Computed values for films that contain tin: electron affinity, surface energy and ionisation energy

Calculations with PBE in GPAW 26.7.0 gave the electron affinity, surface energy and ionisation energy of 10 films that contain tin. The table below shows the results.

| crystal | crystal structure | film | electron affinity (eV) | surface energy (J/m²) | ionisation energy (eV) |
|---|---|---|---|---|---|
| SrSnSe2(11-20) | R-3m | 6.6 Å | 3.5 | 0.59 | 3.6 |
| SnPb2S3(010) | P2_1/m | 6.3 Å | 3.8 | 0.37 | 4.4 |
| SnP(11-20) | P-3m1 | 8.3 Å | 4.5 | 0.43 | 4.6 |
| SnPb2Se2S(11-20) | P3m1 | 4.3 Å | 3.3 | 0.15 | 4.7 |
| SiSnC2(11-20) | P6_3mc | 5.0 Å | 4.5 | 1.66 | 4.7 |
| Si2Ge2SnC(010) | Cm | 3.7 Å | 4.1 | 0.58 | 4.8 |
| Ge4SnTe4S(010) | Cm | 6.3 Å | 4.2 | 0.29 | 4.9 |
| SnS2(110) | Pa-3 | 6.8 Å | 5.2 | −0.05 | 5.3 |
| ZnSnO3(100) | C2/m | 19.0 Å | 5.5 | 0.61 | 6.1 |
| ZnSn2O5(001) | Cmcm | 5.2 Å | 6.1 | 1.68 | 6.1 |

Most crystals with a larger electron affinity also show a higher ionisation energy. SnP(11-20) and Si2Ge2SnC(010) are an exception. SnP(11-20) has the larger electron affinity (4.5 eV against 4.1 eV). Yet its ionisation energy is lower, at 4.6 eV against 4.8 eV.